The table lists the band gap and effective electron mass of 6 crystals of two elements. The values were calculated with MGGAC in VASP 6.6.1. Structure relaxation was done earlier, with r2SCAN+D3(BJ).

| crystal | structure | band gap (eV) | electron mass (mₑ) |
|---|---|---|---|
| SeO2 | Aea2 | 1.79 | 1.280 |
| PbF4 | C2/c | 2.55 | 0.494 |
| SO2 | Aea2 | 3.13 | 2.370 |
| SnF4 | C2/c | 4.59 | 0.533 |
| GeF4 | C2/c | 6.98 | 0.714 |
| SiF4 | C2/c | 9.47 | 0.628 |

- These crystals show no clear trend in the band gap with the effective electron mass.
- The series SiF4 0.628 mₑ, GeF4 0.714 mₑ, SnF4 0.533 mₑ, PbF4 0.494 mₑ shows no steady trend in the effective electron mass.
- The effective electron mass of SO2 is 2.370 mₑ. This is the largest value in the table. The effective electron mass of PbF4 is the smallest, at 0.494 mₑ.